Films with (11-20) faces and their calculated ionisation energy, electron affinity, surface energy and mean nearest-neighbour distance

For 9 films with (11-20) faces, we calculated the ionisation energy, electron affinity, surface energy and mean nearest-neighbour distance with PBEsol, using Quantum ESPRESSO, and collect the results in the following table.

| crystal | crystal structure | film | ionisation energy (eV) | electron affinity (eV) | surface energy (J/m²) | mean nearest-neighbour distance (Å) |
|---|---|---|---|---|---|---|
| ZnGeN2(11-20) | R3m | 4.8 Å | 5.69 | 5.1 | 1.46 | 1.82 |
| CdAs2O6(11-20) | P-31m | 7.3 Å | 7.66 | 6.1 | 1.14 | 1.84 |
| TiZnO3(11-20) | R-3 | 5.1 Å | 6.87 | 4.1 | 1.07 | 1.88 |
| AlInCu2O4(11-20) | P-3m1 | 6.1 Å | 4.72 | 4.2 | 0.82 | 1.85 |
| Zn5Se2S3(11-20) | R3m | 5.8 Å | 6.00 | 3.6 | 0.47 | 2.30 |
| CdSiP2(11-20) | R3m | 7.8 Å | 5.18 | 4.7 | 0.36 | 2.27 |
| Na5BrCl4(11-20) | R-3m | 8.0 Å | 6.11 | 2.0 | 0.33 | 2.72 |
| ZnTe(11-20) | wurtzite | 6.4 Å | 5.47 | 3.5 | 0.31 | 2.58 |
| ZnCoSO(11-20) | P3m1 | 6.9 Å | 5.09 | 5.1 | 0.07 | 1.97 |

In most cases, a higher surface energy goes together with a smaller mean nearest-neighbour distance. A comparison of Zn5Se2S3(11-20) with ZnCoSO(11-20) runs against this tendency: Zn5Se2S3(11-20) has a higher surface energy (0.47 J/m² against 0.07 J/m²), and yet its mean nearest-neighbour distance, 2.30 Å, is larger than the 1.97 Å of ZnCoSO(11-20). Among the crystals in the table, ZnGeN2(11-20) has the highest surface energy (1.46 J/m²) and ZnCoSO(11-20) has the lowest surface energy (0.07 J/m²).